Formation energy, mean nearest-neighbour distance and band gap across a set of crystals of 5 elements

The table below gives the formation energy, mean nearest-neighbour distance and band gap of 11 crystals of 5 elements, calculated with PBE in VASP.

```
crystal        structure  formation energy (eV/atom)  mean nearest-neighbour distance (Å)  band gap (eV)
BaSr2MgSi2O8       P-3m1                      -2.993                                 1.87           4.75
LuNbSiGeO8         I-4m2                      -2.599                                 1.78           2.86
ScAlGa4In2O12         P1                      -2.032                                 1.94           1.76
Zn4CdTe2Se2S          Cm                      -0.587                                 2.50           0.77
AlGaIn2Sb2As2         Pm                      -0.185                                 2.60           0.00
BaPbBiSbS6            Cm                      -0.565                                 2.66           0.00
MnFeCo2Ni2Pt2       Pmmm                      -0.154                                 2.58           0.00
SrFeRuPbO6         F-43m                      -1.475                                 2.14           0.00
BaSrTiVO6           Pmmm                      -2.924                                 2.12           0.00
ZrTi2TaVN5          Imm2                      -1.403                                 2.14           0.00
Zr4Hf4SiCN6         P2/m                      -1.388                                 2.29           0.00
```

The largest mean nearest-neighbour distance in the table belongs to BaPbBiSbS6, at 2.66 Å, and the smallest to LuNbSiGeO8, at 1.78 Å. As a rule, the crystals with a higher formation energy also have a larger mean nearest-neighbour distance, though the rule is not strict. A counterexample is MnFeCo2Ni2Pt2, which has a higher formation energy than BaPbBiSbS6 (-0.154 eV/atom against -0.565 eV/atom) and still a mean nearest-neighbour distance that is smaller (2.58 Å against 2.66 Å). Not every crystal in this list is necessarily one that can be made. Calculations like these do not decide that, and some of the crystals exist only on paper.